We calculated the volume per atom and minimum direct gap for 16 crystals that contain oxygen and collected the results in the table below. The method was PBE+D3(BJ), and the program was CP2K.

```json
[
  {"crystal": "K8SeO3", "structure": "Pm-3m", "volume per atom (Å³)": 25.2, "minimum direct gap (eV)": 1.58},
  {"crystal": "CsClO3", "structure": "R3m", "volume per atom (Å³)": 20.6, "minimum direct gap (eV)": 4.98},
  {"crystal": "CsLuS2O8", "structure": "C2/m", "volume per atom (Å³)": 18.3, "minimum direct gap (eV)": 5.59},
  {"crystal": "SrO", "structure": "rock salt", "volume per atom (Å³)": 17.4, "minimum direct gap (eV)": 3.37},
  {"crystal": "SiO2", "structure": "P1", "volume per atom (Å³)": 17.0, "minimum direct gap (eV)": 5.71},
  {"crystal": "SrCuBiO3", "structure": "Cmcm", "volume per atom (Å³)": 15.1, "minimum direct gap (eV)": 1.54},
  {"crystal": "NaTlO2", "structure": "R-3m", "volume per atom (Å³)": 13.9, "minimum direct gap (eV)": 0.70},
  {"crystal": "In2O3", "structure": "Ia-3", "volume per atom (Å³)": 13.6, "minimum direct gap (eV)": 0.89},
  {"crystal": "MgZnO2", "structure": "Pmn2_1", "volume per atom (Å³)": 12.2, "minimum direct gap (eV)": 1.72},
  {"crystal": "GaInO3", "structure": "P6_3/mmc", "volume per atom (Å³)": 12.0, "minimum direct gap (eV)": 1.52},
  {"crystal": "AlBiO3", "structure": "R3c", "volume per atom (Å³)": 11.2, "minimum direct gap (eV)": 2.76},
  {"crystal": "Mg4CdO5", "structure": "I4/m", "volume per atom (Å³)": 10.5, "minimum direct gap (eV)": 2.97},
  {"crystal": "MgZnO2", "structure": "R-3m", "volume per atom (Å³)": 9.7, "minimum direct gap (eV)": 2.76},
  {"crystal": "SiGe3O8", "structure": "Immm", "volume per atom (Å³)": 9.3, "minimum direct gap (eV)": 1.77},
  {"crystal": "NaLi7O4", "structure": "P-43m", "volume per atom (Å³)": 8.7, "minimum direct gap (eV)": 4.66},
  {"crystal": "LiBO2", "structure": "P3m1", "volume per atom (Å³)": 7.4, "minimum direct gap (eV)": 4.00}
]
```

We looked for a trend between the volume per atom and the minimum direct gap and did not find one in this table. Of all the crystals, SiO2 had the largest minimum direct gap (5.71 eV), while NaTlO2 had the smallest (0.70 eV).